# Calculated mean nearest-neighbour distance and transverse speed of sound of crystals of three elements

For 7 crystals of three elements, the mean nearest-neighbour distance and transverse speed of sound were calculated with PET-OMAD-S, using UPET 0.3.1. The values are collected below.

```
crystal,mean nearest-neighbour distance (Å),transverse speed of sound (km/s)
YCo3B2 (P6/mmm),2.19,3.81
Ta5NbN6 (Pmm2),2.21,3.76
ScHfN2 (P4/mmm),2.23,4.35
CoAsS (P2_13),2.27,3.96
Zn3Cu5Au4 (P321),2.64,1.56
Ba2HfSe4 (I4/mmm),2.76,2.01
La4PTe3 (Pm-3m),3.15,1.49
```

Crystals with a higher transverse speed of sound mostly have a smaller mean nearest-neighbour distance, though not in every case. Compare ScHfN2 and YCo3B2: the transverse speed of sound is 4.35 km/s for ScHfN2 and 3.81 km/s for YCo3B2, while the mean nearest-neighbour distance is 2.23 Å and 2.19 Å. So here the higher transverse speed of sound goes with the larger mean nearest-neighbour distance. The mean nearest-neighbour distance is largest for La4PTe3 (3.15 Å) and smallest for YCo3B2 (2.19 Å).